The table below lists the change in volume per atom, distance to the site's neighbours and density of states near the Fermi level of 10 point defects in crystals that contain zirconium. All values were calculated with PBEsol in GPAW 26.7.0.

```
crystal   crystal structure                      defect  change in volume (%)  mean distance to neighbours (Å)  DOS within 0.4 eV of the Fermi level (states/eV per atom)
Zr2Si                I4/mcm                      25% Ta                 -4.75                             3.13                                                      0.460
Zr3Hf              P6_3/mmc  Ta-doped, cell of 24 atoms                 -0.84                             3.11                                                      1.065
ZrSi                   Pnma                     12.5% W                 -2.95                             2.69                                                      0.390
Zr2Ag                I4/mmm                    11.1% In                  0.63                             3.06                                                      0.836
Zr3Hf3N4                 Cm                       25% O                  0.20                             2.30                                                      0.455
Zr2ZnPt                P4mm                      25% Al                  0.73                             2.80                                                      0.597
ZrNb2           cubic Laves                    12.5% Hf                 -0.14                             3.24                                                      1.557
Zr2Ga                I4/mcm  Si-doped, cell of 24 atoms                 -0.58                             2.79                                                      0.921
ZrAu2                I4/mmm  Cd-doped, cell of 27 atoms                  0.58                             2.93                                                      0.553
Zr3W3C5                  Cm                    16.7% Hf                 -0.25                             2.25                                                      0.363
```

Crystals with a larger distance to the site's neighbours tend to have a higher density of states near the Fermi level as well, though the trend has exceptions. Zr2Si with 25% Ta runs against this trend. Its distance to the site's neighbours is larger than that of Si-doped Zr2Ga (3.13 Å against 2.79 Å), yet its density of states near the Fermi level is lower (0.460 states/eV per atom against 0.921 states/eV per atom). The largest distance to the site's neighbours in the table belongs to ZrNb2 with 12.5% Hf, at 3.24 Å. At the other end, Zr3W3C5 with 16.7% Hf has the smallest distance to the site's neighbours, at 2.25 Å.